The table below lists the density of states near the Fermi level, surface energy and work function of 13 films that contain palladium. All values were calculated with PBE in SIESTA.

\begin{tabular}{lrrrrr}
\hline
crystal & crystal structure & film & DOS within 0.2 eV of the Fermi level (states/eV per atom) & surface energy (J/m²) & work function (eV) \\
\hline
PdPt(100) & C2/m & 9.1 Å & 2.2 & 1.63 & 5.45 \\
PdIr(10-11) & R-3m & 4.8 Å & 1.5 & 2.24 & 5.01 \\
NiPdTeSe(11-20) & P3m1 & 7.9 Å & 0.7 & 0.49 & 4.79 \\
TaPd3(100) & I4/mmm & 3.9 Å & 1.2 & 2.07 & 4.73 \\
AlPd(110) & CsCl type & 10.8 Å & 0.3 & 1.26 & 4.58 \\
PdPtSi2(100) & Pmn2\_1 & 5.3 Å & 0.5 & 1.45 & 4.56 \\
CoPd(10-10) & R-3m & 5.4 Å & 1.2 & 1.84 & 4.49 \\
Fe3Pd(111) & Cu3Au type & 8.6 Å & 1.2 & 2.00 & 4.48 \\
ZnPd(101) & P4/mmm & 13.3 Å & 0.3 & 1.37 & 4.41 \\
Fe2CoPd(110) & P4/mmm & 5.8 Å & 0.7 & 2.21 & 4.41 \\
PdPb2(101) & I4/mcm & 4.5 Å & 0.5 & 0.56 & 3.85 \\
SrPd2As2(100) & I4/mmm & 6.7 Å & 0.5 & 0.86 & 3.63 \\
YAlPd(10-10) & P-62m & 18.6 Å & 0.7 & 1.47 & 2.51 \\
\hline
\end{tabular}

Broadly, the surface energy follows the density of states near the Fermi level: a higher density of states near the Fermi level mostly goes with a higher surface energy. PdPt(100) and Fe2CoPd(110) show an exception. The density of states near the Fermi level is higher for PdPt(100) (2.2 states/eV per atom, against 0.7 states/eV per atom for Fe2CoPd(110)), yet the surface energy of PdPt(100) is lower: 1.63 J/m² against 2.21 J/m². Among these crystals the surface energy is highest for PdIr(10-11) and lowest for NiPdTeSe(11-20), with values of 2.24 J/m² and 0.49 J/m².